Table of distance to the site's neighbours and change in volume per atom, point defects in crystals that contain sulfur

Listed: distance to the site's neighbours and change in volume per atom of 13 point defects in crystals that contain sulfur. All values were calculated with PBEsol in the unnamed plane-wave code.

| crystal | crystal structure | defect | mean distance to neighbours (Å) | change in volume (%) |
|---|---|---|---|---|
| Zn6Se5S | P3m1 | N-doped, cell of 48 atoms | 1.9753 | −2.023 |
| Ga2Ag2Te3S | C2 | As-doped, cell of 32 atoms | 2.4916 | −1.565 |
| Ag2HgSnSe2S2 | C2 | 25% Au | 2.6586 | −1.233 |
| AlGaAg2S4 | I-4 | Co-doped, cell of 40 atoms | 2.2087 | −0.787 |
| MgCdHg3S5 | Imm2 | 6.67% Ag | 2.4861 | −0.576 |
| HfS2 | I4_1/amd | As-doped, cell of 24 atoms | 2.6825 | −0.473 |
| Pb3SeS2 | P-1 | As-doped, cell of 36 atoms | 2.9442 | −0.418 |
| BeCd3S4 | P-43m | P-doped, cell of 32 atoms | 2.1512 | 0.107 |
| NbS | WC type | 5.56% Se | 2.5687 | 0.773 |
| Zn2Cd2HgS5 | R3m | Ga-doped, cell of 40 atoms | 2.4056 | 1.102 |
| In2CS | P3m1 | 25% Sn, +1% biaxial strain in the (0001) plane | 2.1747 | 1.417 |
| ZnS | P6_3mc | Sb-doped, cell of 48 atoms | 2.5298 | 1.576 |
| MgZnCd2S4 | Pm | 12.5% Cl | 2.6388 | 3.107 |

Sorting by the distance to the site's neighbours gives no clear ordering of the change in volume per atom.